### Results for crystals that contain barium: band gap and volume per atom

Using Quantum ESPRESSO at the PBEsol level, we obtain the band gap and volume per atom of 10 crystals that contain barium, listed in the table.

```
crystal,structure,band gap (eV),volume per atom (Å³)
Ba4I3ClF4,I4mm,4.03,27.293
BaSrO4,Cmmm,2.43,15.096
Ba2MgO3,P-3m1,2.05,16.782
BaTi2PbO6,I4mm,1.93,12.671
BaAg2O2,I4_1/amd,1.85,18.144
Ba2CuAg3O4,C2/m,1.71,17.634
BaPbSe2,P4/mmm,0.99,31.957
BaTiSe3,P3m1,0.49,26.155
Ba2Zr3NbPb2O12,I4mm,0.00,14.171
BaAgP,P6_3/mmc,0.00,25.166
```

In this table the volume per atom and the band gap show no clear relation. The volume per atom spans from 12.671 Å³ for BaTi2PbO6 to 31.957 Å³ for BaPbSe2.